### Computed band gap and ionisation energy for films that contain carbon

We calculated the band gap and ionisation energy of 11 films that contain carbon with PBEsol, running the calculations in GPAW. The table gathers the results.

| crystal | crystal structure | film | band gap (eV) | ionisation energy (eV) |
|---|---|---|---|---|
| NaC(110) | I4_1/acd | 7.1 Å | 3.308 | 4.928 |
| SnC(11-20) | wurtzite | 5.3 Å, H-capped | 2.926 | 4.999 |
| LiC(010) | Immm | 7.2 Å | 2.518 | 6.160 |
| CdSiCS(11-20) | P3m1 | 10.0 Å | 0.852 | 4.852 |
| Rb4PdPtC4(11-20) | P-3m1 | 8.0 Å | 0.788 | 2.614 |
| Si4GeC3(010) | Cm | 6.4 Å | 0.621 | 4.919 |
| GeSnPbC(11-20) | P3m1 | 4.0 Å | 0.437 | 4.419 |
| Si3PbC4(11-20) | P3m1 | 6.5 Å | 0.418 | 4.481 |
| VAlC2(11-20) | P6_3mc | 4.9 Å | 0.411 | 4.553 |
| LaLuCO(11-20) | R3m | 3.6 Å | 0.392 | 2.482 |
| VGaC2(11-20) | P6_3mc | 8.3 Å | 0.390 | 4.535 |

There is a tendency here, though not a strict law. A larger band gap generally goes with a higher ionisation energy. Rb4PdPtC4(11-20) and VAlC2(11-20) run against this tendency. Rb4PdPtC4(11-20) has the larger band gap of the two (0.788 eV and 0.411 eV), while its ionisation energy is lower (2.614 eV and 4.553 eV). NaC(110) and LiC(010) break the trend as well: NaC(110) has the larger band gap (3.308 eV against 2.518 eV), yet its ionisation energy of 4.928 eV is lower than the 6.160 eV of LiC(010).